# Results for crystals that contain indium: mean nearest-neighbour distance and bulk modulus

The table gives mean nearest-neighbour distance and bulk modulus for 6 crystals that contain indium, calculated with revPBE+D3 in SIESTA. Unlike the other columns, mean atomic mass follows from the formula alone.

| crystal | mean atomic mass (u) | mean nearest-neighbour distance (Å) | bulk modulus (GPa) |
|---|---|---|---|
| GaIn3As4 (P-43m) | 89.2 | 2.5777 | 54 |
| InSe (P-6m2) | 96.9 | 2.6928 | 34 |
| GaIn2As3 (I-4m2) | 87.4 | 2.5934 | 57 |
| GaIn3Sb4 (P-43m) | 112.7 | 2.7699 | 45 |
| InTe (P-6m2) | 121.2 | 2.8332 | 33 |
| GaIn2Sb3 (I-4m2) | 110.8 | 2.7837 | 45 |

GaIn2As3 has the highest bulk modulus in the table, at 57 GPa, and InTe the lowest, at 33 GPa. Crystals with a higher mean atomic mass mostly have a lower bulk modulus. GaIn3Sb4 goes against this. Its mean atomic mass is higher than that of InSe (112.7 u against 96.9 u), yet its bulk modulus is higher (45 GPa against 34 GPa).